The table lists the elastic constant C11 and bulk modulus of 20 crystals that contain tantalum, calculated with PET-OMat-S in UPET 0.3.1.

```
crystal     structure  C11 (GPa)  bulk modulus (GPa)
TaVSe8           P422     106.56                47.6
TaAl12           Im-3     136.39                83.1
LiTaO3            R3c     221.57               124.2
TaNbGa6        P4/mmm     218.22               125.5
Li2TaCo3O8       R-3m     217.06               129.6
TaAlGa2         I-4m2     225.60               133.0
Li2TaSbO6        P4/m     244.01               151.2
HfTaGe         I4/mmm     218.57               157.6
TaSi2SnC2        P3m1     304.62               158.8
Zr5TaSi2C4      P-3m1     308.91               171.3
TaSi2C3          P3m1     380.49               196.9
TaVC2            P3m1     293.36               197.1
TaNbCo4         F-43m     336.28               209.5
TiTaIrMo        F-43m     400.94               225.2
TaCo2Rh        P4/mmm     366.40               239.2
Sc2TaNbN4       P-6m2     527.86               254.5
ZrTaN2          P-3m1     400.97               260.6
Ta3Nb5C8         P3m1     432.93               270.2
TiTaN2          P-3m1     435.98               279.4
TaRe2          I4/mmm     454.35               289.8
```

The table shows a tendency for the elastic constant C11 to increase with the bulk modulus. Li2TaCo3O8 breaks the pattern relative to LiTaO3. Its bulk modulus is higher (129.6 GPa against 124.2 GPa), and still its elastic constant C11 is lower (217.06 GPa against 221.57 GPa). The elastic constant C11 peaks at 527.86 GPa for Sc2TaNbN4 and bottoms out at 106.56 GPa for TaVSe8.